## Computed formation energy, band gap and volume per atom of crystals that contain aluminium

For 10 crystals that contain aluminium, the table gives the formation energy, band gap and volume per atom that CP2K 2026.2 yields at the PBE+D4 level. The column for mean atomic mass follows directly from each formula and involves no calculation of the crystal.

```
crystal     structure  mean atomic mass (u)  formation energy (eV/atom)  band gap (eV)  volume per atom (Å³)
Al3GaSb3P        Amm2                 68.37                       −0.17          0.202                  26.6
AlGaSbN           R3m                 58.12                       −0.13          0.000                  18.0
Al2InSb2As       P3m1                 81.20                       −0.15          0.321                  29.0
Al2SiO5          Pnma                 20.26                       −2.95          5.145                  10.5
Al2GaInN4          Pm                 36.82                       −0.89          1.686                  11.9
AlInSbN          P3m1                 69.39                       −0.02          0.000                  21.6
Al3GaInSb5         Cm                 87.43                       −0.09          0.678                  30.2
AlGa2As2N       I-4m2                 55.05                       −0.21          0.000                  18.6
AlGaIn3Sb5         Cm                105.00                       −0.07          0.000                  32.6
Al2CuAg          Pmm2                 56.34                       −0.05          0.000                  14.7
```

Averaged over the 6 crystals that contain antimony, the band gap comes to 0.200 eV, against 1.708 eV for the rest. A larger band gap tends to go with a lower formation energy in this set. Al3GaInSb5 and AlGa2As2N run against this tendency: Al3GaInSb5 has the larger band gap of the two (0.678 eV against 0.000 eV), yet its formation energy, −0.09 eV/atom, is higher than that of AlGa2As2N, −0.21 eV/atom.